## The ionisation energy, electron affinity and minimum direct gap of films that contain oxygen

This table gives calculated ionisation energy, electron affinity and minimum direct gap for 17 films that contain oxygen. The method is LAK, and the program is VASP 6.6.1. The geometries are those obtained by relaxing each crystal with PBEsol.

| crystal | crystal structure | film | ionisation energy (eV) | electron affinity (eV) | minimum direct gap (eV) |
|---|---|---|---|---|---|
| Al2O3(0001) | R-3c | 8.7 Å | 7.14 | 1.520 | 5.631 |
| LiBeBO3(010) | P-1 | 11.9 Å | 6.46 | 1.254 | 5.352 |
| ZrHfO4(010) | Pmmn | 7.1 Å | 6.16 | 2.090 | 4.137 |
| LaYO3(11-20) | P3m1 | 7.6 Å | 4.43 | 1.193 | 3.490 |
| BiAsO4(001) | I4_1/a | 11.6 Å | 7.62 | 4.340 | 3.453 |
| Y2ScAlO6(11-20) | P-6m2 | 5.3 Å | 5.13 | 1.780 | 3.390 |
| HfO2(100) | P4_2/nmc | 5.3 Å | 4.94 | 1.998 | 2.946 |
| CsSbO2(001) | C2/c | 7.1 Å | 4.55 | 1.688 | 2.881 |
| KSbO2(001) | C2/c | 11.5 Å | 4.63 | 2.314 | 2.312 |
| SnSiO4(010) | Cmmm | 12.9 Å | 7.61 | 5.407 | 2.309 |
| CsInO2(11-20) | P6_3/mmc | 8.5 Å | 3.65 | 1.571 | 2.155 |
| Ge2SnO6(001) | C2/c | 10.6 Å | 7.58 | 5.712 | 1.890 |
| InAgGe2O6(11-20) | R-3 | 10.4 Å | 7.19 | 5.462 | 1.781 |
| GeSnO4(010) | Cmmm | 9.8 Å | 7.50 | 5.979 | 1.591 |
| InAgO2(11-20) | R-3m | 6.6 Å | 5.35 | 4.404 | 0.941 |
| Cu2O(111) | Pn-3m | 9.8 Å | 4.89 | 4.103 | 0.789 |
| AgO(001) | I4_1/a | 11.5 Å | 6.07 | 5.636 | 0.486 |

The minimum direct gap ranges from 0.486 eV for AgO(001) to 5.631 eV for Al2O3(0001). In general, the electron affinity is smaller where the minimum direct gap is larger, though not in every case. The tendency does not hold for BiAsO4(001) and CsInO2(11-20). The minimum direct gap of BiAsO4(001) is larger (3.453 eV against 2.155 eV), but its electron affinity is larger (4.340 eV against 1.571 eV).